Calculated minimum direct gap, volume per atom and density for crystals that contain niobium

Using VASP with SCAN, we computed the minimum direct gap, volume per atom and density of 11 crystals that contain niobium. The results are listed in the table. The column with the mean atomic mass was added from the formulas and was not an output of the calculations.

\begin{tabular}{lrrrr}
\hline
crystal & minimum direct gap (eV) & mean atomic mass (u) & volume per atom (Å³) & density (g/cm³) \\
\hline
KNaNb2O6 (Pmm2) & 2.5 & 34.4 & 13.0 & 4.409 \\
KNbO3 (P4mm) & 2.7 & 36.0 & 13.2 & 4.534 \\
NbN (I4\_1md) & 0.8 & 53.5 & 10.8 & 8.207 \\
KLiTaNbO6 (R3) & 3.3 & 41.6 & 12.5 & 5.544 \\
LiTaNbAgO6 (R3) & 2.5 & 48.5 & 11.6 & 6.928 \\
LiNbO3 (Cmcm) & 3.6 & 29.6 & 14.1 & 3.479 \\
Ba2ScNbO6 (P4/mmm) & 0.9 & 50.9 & 14.1 & 5.970 \\
NbGaFe2 (Heusler) & 0.6 & 68.6 & 12.7 & 8.983 \\
Ba2ScNbO6 (Fm-3m) & 3.1 & 50.9 & 14.1 & 5.999 \\
CaNbAsO6 (P312) & 2.9 & 33.8 & 12.5 & 4.473 \\
AgNbO3 (P4mm) & 2.0 & 49.8 & 12.8 & 6.446 \\
\hline
\end{tabular}

I found that a higher density usually went together with a higher mean atomic mass. The trend was broken by LiTaNbAgO6 and Ba2ScNbO6 (P4/mmm): although the density of LiTaNbAgO6 (6.928 g/cm³) was higher than that of Ba2ScNbO6 (P4/mmm) (5.970 g/cm³), its mean atomic mass (48.5 u) was lower than that of Ba2ScNbO6 (P4/mmm) (50.9 u). Ba2ScNbO6 (P4/mmm) was the less dense of the two despite its heavier atoms. This was because its volume per atom, 14.1 Å³, was larger than that of LiTaNbAgO6, 11.6 Å³. Of all the crystals in the table, NbGaFe2 had the highest density (8.983 g/cm³), and LiNbO3 had the lowest density (3.479 g/cm³). The calculations did not establish whether all of the crystals can be synthesised, and some of them are known only on paper.